Density of states near the Fermi level, density and volume per atom across crystals of space group P4/mmm

We now look at 9 crystals of space group P4/mmm. Their density of states near the Fermi level, density and volume per atom, as given below, come from rev-vdW-DF2 calculations carried out in VASP. Unlike the other columns, the mean atomic mass needs no calculation of the crystal. The formula fixes it.

| crystal | DOS within 0.2 eV of the Fermi level (states/eV per atom) | density (g/cm³) | mean atomic mass (u) | volume per atom (Å³) |
|---|---|---|---|---|
| NiSiH6 | 0.178 | 2.28 | 11.6 | 8.46 |
| La2AlCoO6 | 0.309 | 7.00 | 46.0 | 10.91 |
| ZrNbN2 | 0.452 | 7.70 | 53.0 | 11.44 |
| SrFeCO2 | 0.376 | 5.32 | 37.5 | 11.70 |
| TiAlPt2 | 0.729 | 13.00 | 116.3 | 14.84 |
| CuPd2Sn | 0.411 | 10.60 | 98.8 | 15.47 |
| Ti2GaMo | 0.661 | 6.95 | 65.4 | 15.62 |
| InAuPd2 | 0.179 | 13.04 | 131.2 | 16.71 |
| CsGaO2 | 0.217 | 5.36 | 58.7 | 18.17 |

The density ranges from 2.28 g/cm³ for NiSiH6 up to 13.04 g/cm³ for InAuPd2. There is a general tendency for the mean atomic mass to be higher in crystals whose density is higher. Not every pair follows this. Although La2AlCoO6 has a higher density than CsGaO2 (7.00 g/cm³ against 5.36 g/cm³), its mean atomic mass is lower (46.0 u against 58.7 u). Comparing CsGaO2 with La2AlCoO6, we find the heavier atoms in CsGaO2, but also the larger volume per atom: 18.17 Å³, compared with 10.91 Å³. The extra volume more than compensates, and that alone makes CsGaO2 the less dense of the two. ZrNbN2 and Ti2GaMo form a further exception. The density of ZrNbN2 is higher (7.70 g/cm³ against 6.95 g/cm³ for Ti2GaMo), while the mean atomic mass of ZrNbN2 is lower, with 53.0 u against 65.4 u. The lower density of Ti2GaMo comes entirely from the space its atoms occupy. Its volume per atom is 15.62 Å³, whereas for ZrNbN2 it is 11.44 Å³, and this difference is large enough to offset the heavier atoms of Ti2GaMo.